## Net spin moments per atom computed for crystals of space group Pmm2

For 13 crystals of space group Pmm2 I have put together the net spin moments per atom below. None of these numbers are measured. They come from r2SCAN calculations run in VASP. The structures were not relaxed with the same method. That step had been done with PBE+U beforehand. The mean atomic mass is fixed by the formula, so it is not something the calculations produced. One caution: a calculation of this kind does not show that a crystal can be made. Some of the ones here exist only on paper.

| crystal | mean atomic mass (u) | net moment per atom (μB) |
|---|---|---|
| Sr2YNi3O7 | 42 | 0.00 |
| Sr3Cr2InO8 | 44 | 0.00 |
| HfV4Pb5O15 | 66 | 0.00 |
| HfMn2CrO6 | 44 | 0.00 |
| Mg5ZrCr4O15 | 26 | 0.00 |
| Mn3Fe9O16 | 33 | 0.02 |
| Zn3Fe8NiO16 | 34 | 0.07 |
| ZnFe8Ni3O16 | 34 | 0.07 |
| Fe9Ni3O16 | 33 | 0.08 |
| Zn3Cr8FeO16 | 33 | 0.14 |
| Sr2LaNi3O7 | 46 | 0.33 |
| ZrMn4Pb5O15 | 63 | 0.48 |
| Sr3Mn2SbO8 | 44 | 0.50 |

I could not find any clear connection between the mean atomic mass and the net spin moment per atom in these crystals. Among the 4 crystals that contain manganese, the net spin moment per atom averages 0.25 μB, while the other crystals average 0.08 μB.